Calculations with r2SCAN in VASP have given us the volume per atom, density and formation energy of 10 crystals of space group P-3m1, which are set out in the table below.

| crystal | volume per atom (Å³) | density (g/cm³) | formation energy (eV/atom) |
|---|---|---|---|
| Al2GaN3 | 8.62 | 5.3 | -1.0691 |
| NiRh2Ge3 | 13.73 | 9.7 | -0.1711 |
| ZnSn2Se3 | 24.33 | 6.1 | -0.4104 |
| CsKBr2 | 42.01 | 3.3 | -2.0618 |
| Ba6Na2PN | 49.11 | 3.1 | -0.4689 |
| Rb2PtGe2 | 42.02 | 4.0 | -0.1289 |
| AgAuPd6Sn4 | 17.28 | 11.4 | -0.4096 |
| Hf2NbO6 | 10.52 | 9.6 | -3.4083 |
| TiGe | 20.36 | 4.9 | 0.1082 |
| MgZn2S3 | 16.68 | 4.2 | -0.9964 |

The density ranges from 3.1 g/cm³ for Ba6Na2PN up to 11.4 g/cm³ for AgAuPd6Sn4. In most cases, the crystals whose density is higher are those whose volume per atom is smaller. The comparison between AgAuPd6Sn4 and Al2GaN3 runs the other way. Although the density of AgAuPd6Sn4 is higher, at 11.4 g/cm³ against 5.3 g/cm³, its volume per atom is larger, at 17.28 Å³ against 8.62 Å³. Density is the mean atomic mass divided by the volume per atom, so AgAuPd6Sn4 can take up more room per atom than Al2GaN3 and still be denser, as long as its atoms are heavy enough. This is the case here, with a mean atomic mass of 118.18 u for AgAuPd6Sn4 compared with 27.62 u for Al2GaN3. The comparison of ZnSn2Se3 with MgZn2S3 also runs against the trend, since ZnSn2Se3 reaches a higher density (6.1 g/cm³ versus 4.2 g/cm³) but its volume per atom (24.33 Å³) is larger than that of MgZn2S3 (16.68 Å³). That ZnSn2Se3 is denser than MgZn2S3 even though each of its atoms occupies more volume follows from the mean atomic mass, 89.95 u for ZnSn2Se3 against 41.87 u for MgZn2S3. With density given by mass over volume per atom, the heavier atoms of ZnSn2Se3 settle the comparison.